**Results for point defects in crystals that contain titanium: change in volume per atom, maximum gap near the Fermi level and distance to the site's neighbours**

This memo covers 17 point defects in crystals that contain titanium. For each one the table gives change in volume per atom, maximum gap near the Fermi level and distance to the site's neighbours, as calculated with PBE in VASP.

| crystal | crystal structure | defect | change in volume (%) | max. gap near the Fermi level (eV) | mean distance to neighbours (Å) |
|---|---|---|---|---|---|
| SrTiO3 | P4mm | Pb-doped, cell of 30 atoms | 0.98 | 1.99 | 2.84 |
| HfTiPb2O6 | Pmm2 | La-doped, cell of 40 atoms | 8.97 | 2.35 | 2.47 |
| Zr2TiSiO8 | I-4m2 | La-doped, cell of 36 atoms | 3.81 | 3.40 | 2.42 |
| MgTiN2 | Pnma | S-doped, cell of 32 atoms | 3.71 | 0.71 | 2.34 |
| TiSnPb2O6 | I4mm | 8.33% F | 3.83 | 1.26 | 2.24 |
| TiSiC2 | P6_3mc | 12.5% Bi | 2.51 | 1.05 | 2.24 |
| BaSrTi2O6 | R3m | 16.7% F | 1.05 | 2.02 | 2.19 |
| Ba2TiSnO6 | Fm-3m | In-doped, cell of 40 atoms | 1.16 | 2.68 | 2.18 |
| Ti5SiN8 | I-4 | Sb-doped, cell of 28 atoms | 2.38 | 1.15 | 2.06 |
| SrTi2PbO6 | I4mm | Hf-doped, cell of 30 atoms | 1.26 | 1.99 | 2.04 |
| BaTiO3 | Amm2 | 16.7% Ga | 0.96 | 2.21 | 2.00 |
| HfTiO4 | P2_12_12 | V-doped, cell of 24 atoms | -0.04 | 1.58 | 1.98 |
| Li2TiWO6 | R3 | Mo-doped, cell of 40 atoms | 0.02 | 2.74 | 1.95 |
| TiSiO4 | I4_1md | 25% V | -0.97 | 0.56 | 1.94 |
| BaSr2Ti3O9 | P-3m1 | 16.7% Ni | -1.76 | 0.97 | 1.93 |
| TiV2MoO10 | P4mm | N-doped, cell of 28 atoms | -1.29 | 0.38 | 1.81 |
| TiO2 | Fd-3m | Ge-doped, cell of 24 atoms | -1.65 | 3.37 | 1.75 |

Of all the crystals listed, Pb-doped SrTiO3 has the largest distance to the site's neighbours (2.84 Å) and Ge-doped TiO2 the smallest (1.75 Å). Sorting by change in volume per atom mostly sorts by distance to the site's neighbours as well: crystals with a larger change in volume per atom generally show a larger distance to the site's neighbours. The trend breaks for TiSnPb2O6 with 8.33% F and Pb-doped SrTiO3. With 3.83 % against 0.98 %, the change in volume per atom of TiSnPb2O6 with 8.33% F is larger, while its distance to the site's neighbours of 2.24 Å is smaller than the 2.84 Å of Pb-doped SrTiO3.